## Crystals that contain aluminium: minimum optical phonon frequency and elastic constant C11

MACE calculations with MACE-MPA-0 gave the minimum optical phonon frequency and elastic constant C11 of the 8 crystals that contain aluminium in the table.

| crystal | min. optical phonon at Γ (cm⁻¹) | C11 (GPa) |
|---|---|---|
| YScAl2O6 (Fm-3m) | −331.73 | 375.73 |
| Ti3AlCu4 (Im-3m) | −64.73 | 116.50 |
| ZrTa8AlC6 (P-6m2) | 27.50 | 440.70 |
| GaAlSb2 (P-4m2) | 63.38 | 93.04 |
| Sr3NbAlO7 (I4mm) | 72.49 | 248.87 |
| Al4NiPtRu2 (P4/mmm) | 77.13 | 319.43 |
| NbAl2Ni (Heusler) | 122.42 | 191.79 |
| NbAl12 (Im-3) | 126.85 | 135.93 |

No pattern connecting minimum optical phonon frequency and elastic constant C11 emerges from this table.

A negative frequency in this table stands for an imaginary frequency, so the structure is not stable in this form.